Crystals of space group P4mm compared by elastic constant C12, elastic constant C44 and density

For 10 crystals of space group P4mm we give the elastic constant C12, elastic constant C44 and density. All values were computed with PET-OMat-S using UPET.

```
crystal,C12 (GPa),C44 (GPa),density (g/cm³)
Al3Ni2Cu3,149.24,85.2,6.4
Ti3TaNb4Ru8,141.98,76.0,10.1
V2CdC2,91.54,1.4,5.2
Cr3CoNiPd,222.26,97.3,8.4
TaCoPtRu,236.68,93.9,15.2
TiAlIrRu,167.61,108.3,10.7
ScTaMnCo,110.42,56.2,9.5
TiTaRe2,175.83,110.9,15.7
TiNiPtRu,213.85,89.9,11.9
Ti2Al3NiRu4,127.15,85.3,7.7
```

The highest density belongs to TiTaRe2 (15.7 g/cm³) and the lowest to V2CdC2 (5.2 g/cm³). Where the elastic constant C44 is higher, the density is mostly higher too. Compare Al3Ni2Cu3 with ScTaMnCo: the elastic constant C44 is 85.2 GPa and 56.2 GPa respectively, so Al3Ni2Cu3 has the higher elastic constant C44, yet its density is lower (6.4 g/cm³ against 9.5 g/cm³). Averaged over the 4 crystals that contain tantalum, the density is 12.6 g/cm³, against 8.4 g/cm³ for the rest.